This table covers 20 crystals of four elements. Listed are elastic constant C13 and maximum zone-centre phonon frequency without LO shift, calculated at the PET-OMAD-S level with UPET.

| crystal | structure | C13 (GPa) | max. phonon at Γ, no LO shift (cm⁻¹) |
|---|---|---|---|
| Cs2GeI5Br | I4mm | 8.6 | 179.6 |
| TaNbCu6Se8 | P-42m | 16.6 | 309.0 |
| Cs2InAuBr6 | P4/mmm | 17.7 | 195.6 |
| GaInSb2N4 | P3m1 | 21.9 | 631.2 |
| LiIn2AgTe4 | I-4 | 27.0 | 331.4 |
| Al2InBSb4 | P3m1 | 31.8 | 514.2 |
| Al3Ga2BAs6 | P3m1 | 37.0 | 597.1 |
| MgCd5Se3S3 | P3m1 | 39.7 | 349.7 |
| MgCdHgS3 | P3m1 | 41.8 | 344.1 |
| Cu2HgGeTe4 | I-42m | 43.8 | 215.8 |
| GeSnPbC | P3m1 | 47.5 | 592.3 |
| Al3Ga5As5N3 | P3m1 | 55.8 | 703.5 |
| AlInAs2N4 | P3m1 | 78.7 | 684.5 |
| Al5GaAs2N4 | P3m1 | 83.1 | 694.3 |
| ZrNb3Al2C2 | P3m1 | 95.5 | 643.2 |
| VWSi2Ge2 | P4/mmm | 95.6 | 403.1 |
| YScIn2N4 | P4/mmm | 100.9 | 571.8 |
| Al2InB3N6 | P3m1 | 104.8 | 1216.5 |
| B4AsPN2 | P-42m | 131.4 | 967.5 |
| Sc2CuGeN4 | P-6m2 | 135.4 | 613.8 |

Crystals with a higher maximum zone-centre phonon frequency without LO shift mostly have a higher elastic constant C13 as well. An exception: GaInSb2N4 has a maximum zone-centre phonon frequency without LO shift of 631.2 cm⁻¹ against 215.8 cm⁻¹ for Cu2HgGeTe4, so the higher value, but an elastic constant C13 of 21.9 GPa against 43.8 GPa, which is lower. Values of elastic constant C13 range from 8.6 GPa for Cs2GeI5Br to 135.4 GPa for Sc2CuGeN4. The 8 entries that contain nitrogen have an average elastic constant C13 of 89.0 GPa, compared with 41.9 GPa for all other entries. Some of these crystals exist only on paper. Calculations of this kind cannot show whether all of them can be made.